**Point defects in crystals that contain nickel: defect formation energy, maximum atomic spin moment and density of states near the Fermi level**

Calculations with PBEsol in VASP 6.6.1 give the defect formation energy, maximum atomic spin moment and density of states near the Fermi level shown here. The set holds 14 point defects in crystals that contain nickel.

```
crystal      crystal structure                                                       defect  defect formation energy (eV)  max. spin moment of an atom (μB)  DOS within 0.4 eV of the Fermi level (states/eV per atom)
Th2Ni17               P6_3/mmc           Ni-on-Th antisite (18-fold site), cell of 38 atoms                         5.498                               0.6                                                        1.5
NiPdGe                  P4/nmm                          Ni-on-Ge antisite, cell of 24 atoms                         2.303                               0.8                                                        0.5
MnNiSb            half-Heusler                            Sb interstitial, cell of 25 atoms                         2.067                               3.6                                                        0.5
AlNi3               Cu3Au type                                 Ni vacancy, cell of 31 atoms                         1.832                               0.2                                                        1.0
FeCoNi6                 P4/mmm   Ni vacancy (next to 2 Co, 2 Fe and 8 Ni), cell of 31 atoms                         1.817                               2.9                                                        1.2
CoNi3                     Cmmm        Ni vacancy (next to 2 Co and 10 Ni), cell of 31 atoms                         1.720                               1.7                                                        1.3
Li2FeNiO4                I-4m2                          Ni-on-Fe antisite, cell of 32 atoms                         0.997                               2.8                                                        0.5
Mn3Ni2PtSb3               P3m1                  Mn vacancy (next to 4 Ni), cell of 35 atoms                         0.612                               3.6                                                        0.3
Fe2Ni3Pt3                 Pmm2            Pt-on-Fe antisite (site 2 of 2), cell of 32 atoms                         0.484                               3.0                                                        1.0
NiPd                      C2/m  Pd-on-Ni antisite (next to 5 Ni and 7 Pd), cell of 24 atoms                        -0.008                               0.8                                                        1.4
FeNi                      Fmmm  Ni-on-Fe antisite (next to 6 Fe and 6 Ni), cell of 32 atoms                        -0.224                               2.6                                                        1.0
Al2CoNi3                  P4mm            Al-on-Ni antisite (site 1 of 3), cell of 24 atoms                        -0.306                               0.4                                                        1.0
Cr2NiO4                 spinel                          Cr-on-Ni antisite, cell of 28 atoms                        -0.576                               2.9                                                        0.6
NiO                  rock salt                                 Ni vacancy, cell of 31 atoms                        -2.656                               0.8                                                        0.9
```

- The highest defect formation energy belongs to the Ni-on-Th antisite in Th2Ni17 (5.498 eV). The lowest defect formation energy belongs to the Ni vacancy in NiO (-2.656 eV).
- Density of states near the Fermi level and defect formation energy do not follow each other in any clear way in this set.
- Group the crystals by whether they contain oxygen. There are 3 that do, with a mean defect formation energy of -0.745 eV. The others have a mean of 1.436 eV.

Two points about the defects. They are neutral, and their energies assume atoms are exchanged with the pure elements.